Crystals of three elements: density of states near the Fermi level, formation energy, density and mean nearest-neighbour distance

I ran LDA calculations in the unnamed code for 10 crystals of three elements. The table gives their density of states near the Fermi level, formation energy, density and mean nearest-neighbour distance.

```
crystal   structure  DOS within 0.2 eV of the Fermi level (states/eV per atom)  formation energy (eV/atom)  density (g/cm³)  mean nearest-neighbour distance (Å)
TiTaAl4        Amm2                                                        0.4                     -0.3564              6.1                               2.6815
Cu2SeO           C2                                                        0.4                     -0.3636              6.5                               2.0359
InB3Sb4         R3m                                                        0.3                      0.4040              6.3                               2.3211
BaVS3      P6_3/mmc                                                        0.7                     -1.5673              4.7                               2.5218
Co3PtSi4         R3                                                        0.4                     -0.6390              9.0                               2.3213
As2SeO2      I4/mmm                                                        0.1                     -0.7167              6.4                               2.2622
VWN2           P3m1                                                        0.8                     -0.8035             10.1                               1.8723
Zr2MoN3        Immm                                                        0.4                     -1.6028              8.1                               2.2011
Sc2Te2Se      I-4m2                                                        0.2                     -1.0944              5.1                               2.7028
TiAl4Mo        Amm2                                                        0.6                     -0.3145              4.7                               2.6353
```

Density and mean nearest-neighbour distance mostly move in opposite directions. Where the density is higher, the mean nearest-neighbour distance is usually smaller. Compare TiTaAl4 with BaVS3. TiTaAl4 has the higher density of the two, 6.1 g/cm³ against 4.7 g/cm³. Its mean nearest-neighbour distance is still larger, 2.6815 Å against 2.5218 Å. Likewise, Co3PtSi4 and Cu2SeO do not follow it. For density, Co3PtSi4 comes out at 9.0 g/cm³ and Cu2SeO at 6.5 g/cm³, so Co3PtSi4 has the higher density. For mean nearest-neighbour distance, Co3PtSi4 gives 2.3213 Å and Cu2SeO gives 2.0359 Å, so the mean nearest-neighbour distance of Co3PtSi4 is larger.